### The band gaps of crystals of space group P-4m2

For 20 crystals of space group P-4m2, we calculated the band gaps with HSE06 in VASP, and the results are listed in the table. Keep in mind that the structures were not relaxed with the same method: the relaxation was done with r2SCAN. One column is not a result of the calculations at all: the mean atomic mass is given by the formula.

```
crystal,band gap (eV),mean atomic mass (u)
Sc3AgAs2Te2,1.58,80.97
ZnSnS2,0.63,62.05
GaAlN2,4.18,31.18
Zn3CdS4,2.90,54.60
CdSnP2,0.74,73.27
TaPt2W5,0.00,186.29
In3AgAs2Se2,0.53,95.01
Al2CS,1.20,24.51
CdPbP2,0.00,95.39
Be2TeSe,2.65,56.15
Ta5Pt2W,0.00,184.84
ZnBeSe2,3.52,58.08
Pb2SeS,0.92,131.36
Zn3CdO4,1.81,46.57
LaNbO4,2.80,49.30
CdSnAs2,0.00,95.24
ZnSnAs2,0.51,83.48
AlSbAs2,0.00,74.65
Hf3TiO8,3.81,59.28
Ge3Sn,0.00,84.15
```

A larger band gap usually goes with a lower mean atomic mass in this table. This is a tendency, and it has exceptions. A counterexample is Pb2SeS, which has a larger band gap than AlSbAs2 (0.92 eV against 0.00 eV) and still a mean atomic mass that is higher (131.36 u against 74.65 u). Another pair that goes against the trend is Hf3TiO8 and Al2CS. The band gap of Hf3TiO8 is larger, 3.81 eV versus 1.20 eV, but its mean atomic mass of 59.28 u is higher than the 24.51 u of Al2CS. Averaged over the 3 crystals that contain oxygen, the band gap is 2.81 eV, compared with 1.14 eV for the remaining ones.